## Calculated net spin moment per atom and formation energy of crystals that contain chromium

This table holds 14 crystals that contain chromium. For each one it gives the net spin moment per atom and formation energy, as calculated with r2SCAN+rVV10 in VASP.

| crystal | structure | net moment per atom (μB) | formation energy (eV/atom) |
|---|---|---|---|
| CrSiTe3 | R-3 | 0.600 | -0.32 |
| VCrP2Se8 | C2 | 0.417 | -0.44 |
| Zn2CrSe4 | P-42m | 0.286 | -0.52 |
| CrSiSe3 | R-3 | 0.600 | -0.66 |
| Cr2TeI2O | Pmm2 | 1.027 | -0.74 |
| VCrSe2S2 | P3m1 | 0.164 | -0.76 |
| Cr2SeI2O | Pmm2 | 1.000 | -0.97 |
| ZrCrSe4 | P2/m | 0.394 | -1.06 |
| Cr2SI2O | Pmm2 | 1.000 | -1.14 |
| Cr2SBr2O | Pmm2 | 1.000 | -1.34 |
| Cr2SCl2O | Pmm2 | 1.000 | -1.47 |
| CrCl3 | R-3 | 0.750 | -1.56 |
| CrClO | Pmmn | 1.000 | -2.04 |
| CrSb2F12 | P-1 | 0.267 | -2.57 |

In this table, the formation energy and the net spin moment per atom show no clear relation.